## Calculated Poisson's ratio, longitudinal speed of sound, bulk modulus and transverse speed of sound of crystals of three elements

The Poisson's ratio, longitudinal speed of sound, bulk modulus and transverse speed of sound shown below were not measured but calculated, with PET-OMat-S in UPET 0.3.1, for 10 crystals of three elements.

| crystal | Poisson's ratio | longitudinal speed of sound (km/s) | bulk modulus (GPa) | transverse speed of sound (km/s) |
|---|---|---|---|---|
| HgPbTe2 (P4/mmm) | 0.33 | 2.71 | 42 | 1.4 |
| ZnSbS (Pnma) | 0.34 | 3.16 | 31 | 1.6 |
| Pd4Se7S (R3) | 0.42 | 3.74 | 79 | 1.4 |
| Cd3SeS2 (I-4m2) | 0.35 | 3.86 | 50 | 1.9 |
| Ti2VPt (Heusler) | 0.35 | 4.88 | 155 | 2.3 |
| Mg3ZnSe4 (Pm-3m) | 0.23 | 4.90 | 58 | 2.9 |
| Ca4SiGe7 (R3m) | 0.19 | 4.99 | 48 | 3.1 |
| Al2CoCu7 (Pm) | 0.35 | 5.05 | 131 | 2.4 |
| AlCoCu2 (Immm) | 0.38 | 5.19 | 150 | 2.2 |
| HfV3O8 (Pmmm) | 0.29 | 7.88 | 220 | 4.3 |

- There is a clear trend between the longitudinal speed of sound and the transverse speed of sound. On the whole, the crystals with a higher longitudinal speed of sound also show a higher transverse speed of sound.
- We should not expect the rule to hold for every pair. For AlCoCu2 and Mg3ZnSe4, the longitudinal speed of sound values are 5.19 km/s and 4.90 km/s, so AlCoCu2 has the higher one, but the transverse speed of sound values are 2.2 km/s and 2.9 km/s, and the transverse speed of sound of AlCoCu2 is lower.
- Among the crystals listed, 3 contain sulfur. Their longitudinal speed of sound averages 3.59 km/s, compared with 5.09 km/s for the others.
- If we sort the table by longitudinal speed of sound, HfV3O8 comes out on top with 7.88 km/s, and HgPbTe2 sits at the bottom with 2.71 km/s.